Results for point defects in crystals that contain cadmium: gap between filled and empty levels and maximum atomic spin moment

For 10 point defects in crystals that contain cadmium, gap between filled and empty levels and maximum atomic spin moment were calculated with r2SCAN in GPAW. The table sums up what came out.

```
crystal	crystal structure	defect	gap between filled and empty levels (eV)	max. spin moment of an atom (μB)
K4CdP2	R-3m	K vacancy (9-fold site), cell of 27 atoms	0.00	0.07
Al2CdS4	I-4	Ge-doped, cell of 35 atoms	0.34	0.16
BeCdTeSe	P3m1	11.1% Sb	0.00	0.20
Al2CdSe4	I-4	Al vacancy (site 1 of 2), cell of 34 atoms	0.74	0.21
Cd2TeSe	R3m	Sb-doped, cell of 28 atoms	0.03	0.21
CsCdBr3	P6_3/mmc	Sb-doped, cell of 30 atoms	0.00	0.34
ZnCd3Se4	P-43m	V-doped, cell of 32 atoms	0.00	2.36
CdS	zinc blende	Fe-doped, cell of 32 atoms	0.00	3.34
Cd2HgSeS2	P3m1	Mn-doped, cell of 24 atoms	0.43	4.29
MgZn2CdO4	Amm2	Mn-doped, cell of 32 atoms	0.23	4.30
```

Knowing the maximum atomic spin moment of a crystal here tells you little about its gap between filled and empty levels.